### Calculated formation energy, density, effective hole mass and band gap of crystals that contain niobium

The table lists the formation energy, density, effective hole mass and band gap of 6 crystals that contain niobium, calculated with PBEsol in VASP 6.6.1.

```
crystal       structure  formation energy (eV/atom)  density (g/cm³)  hole mass (mₑ)  band gap (eV)
NbSbS4              I-4                       −0.38              3.4             0.5           0.53
NbTlPt     half-Heusler                       −0.13             13.4             0.2           0.69
Nb3B3N8             P-6                       −0.63              4.5             1.1           0.95
Li3NbTe4          P-43m                       −0.60              3.8             1.1           1.42
Li2NbSbO6          Amm2                       −1.98              3.8             2.5           1.47
ScNbO4               Pc                       −3.19              5.2             3.5           2.67
```

The band gap was largest for ScNbO4 (2.67 eV) and smallest for NbSbS4 (0.53 eV). On the whole, the effective hole mass and the band gap rose together: crystals whose effective hole mass was larger mostly also had a larger band gap. For NbSbS4 and NbTlPt, the relation was reversed: NbSbS4 had the larger effective hole mass (0.5 mₑ, compared with 0.2 mₑ), yet its band gap (0.53 eV) was smaller than that of NbTlPt (0.69 eV).